# Computed density and lattice parameter b of crystals of space group P2/m that contain nitrogen

We calculated the density and lattice parameter b of 7 crystals of space group P2/m that contain nitrogen. The method was r2SCAN+rVV10, and the program was VASP 6.6.1. The results fill the table below.

```
crystal    density (g/cm³)  b (Å)
HfTa2NbN4            13.20  3.127
Hf3Mo3CN5            11.46  3.138
ZrTa2NbN4            11.40  3.141
TiTa2NbN4            11.17  3.080
Zr3Hf3CN5            10.37  3.224
Ti2TaNbN4             8.71  3.044
YAl2InN4              6.01  3.142
```

Zr3Hf3CN5 has the largest lattice parameter b in the table, at 3.224 Å. Ti2TaNbN4 has the smallest, at 3.044 Å. Does the lattice parameter b follow the density here? Not in any clear way. Split the table in two. The 4 crystals that contain niobium average 3.098 Å in lattice parameter b, the rest 3.168 Å. Look at TiTa2NbN4 3.080 Å, ZrTa2NbN4 3.141 Å, HfTa2NbN4 3.127 Å. Only one element changes, down a single group, yet the lattice parameter b changes direction along the way.